**Results for crystals of space group Pmn2_1: lattice parameter a, density, bulk modulus and Young's modulus**

The following table holds 7 crystals of space group Pmn2_1 together with their lattice parameter a, density, bulk modulus and Young's modulus, all calculated by me with GFN1-xTB in tblite 0.8.0.

```
crystal      a (Å)  density (g/cm³)  bulk modulus (GPa)  Young's modulus (GPa)
B2PN          2.90             3.14               229.8                  442.8
GaAlP2        3.96             3.00                68.9                   92.7
Al2AsP        3.93             3.09                68.8                   86.3
Ge7Sn         4.15             5.17                67.6                   74.4
Al3Ga3As4P2   4.00             4.03                64.3                   79.3
GaInAsP       4.06             4.95                64.3                   72.8
In3AsP2       4.24             4.93                62.4                   56.4
```

The Young's modulus and the lattice parameter a tend to move in opposite directions: where the Young's modulus is higher, the lattice parameter a is mostly smaller. Not every pair follows this. For GaAlP2 the Young's modulus is 92.7 GPa and for Al2AsP it is 86.3 GPa, so GaAlP2 has the higher Young's modulus, yet the lattice parameter a of GaAlP2, 3.96 Å, is larger than that of Al2AsP, 3.93 Å. The lattice parameter a ranges from 2.90 Å for B2PN up to 4.24 Å for In3AsP2.